## Shear modulus and density of states near the Fermi level across crystals of two elements

For this table we took 19 crystals of two elements and ran vdW-DF-cx calculations in SIESTA to get their shear modulus and density of states near the Fermi level.

```
crystal,shear modulus (GPa),DOS within 0.2 eV of the Fermi level (states/eV per atom)
YI (P-3m1),14.55,1.4
InP (WC type),22.91,0.5
LuMg (CsCl type),23.89,1.1
PbSe (NiAs type),24.34,0.0
HfTe2 (CdI2 type),25.09,0.3
CdTe (rock salt),25.19,0.4
PtTe2 (CdI2 type),32.59,0.4
GaS (NiAs type),43.26,0.3
Rh2Sb (antifluorite),45.60,0.4
NiSi2 (fluorite),49.82,0.3
SnO2 (fluorite),58.40,0.0
CoSi2 (fluorite),70.46,0.3
FeRh (CsCl type),78.37,1.1
Rh2P (antifluorite),89.03,0.3
CuIr (WC type),91.21,1.2
NbMo2 (Fmmm),105.12,0.5
ReMo2 (Fmmm),134.30,0.9
HfN (rock salt),158.58,0.3
ScN (rock salt),165.43,0.0
```

- ScN stood out with the highest shear modulus of the set, 165.43 GPa, and YI with the lowest shear modulus, 14.55 GPa.
- Knowing the shear modulus of a crystal in this set told us little about its density of states near the Fermi level.
- With almost equal shear moduli (23.89 GPa for LuMg, 24.34 GPa for PbSe), the two still differed clearly in density of states near the Fermi level, 1.1 states/eV per atom against 0.0 states/eV per atom.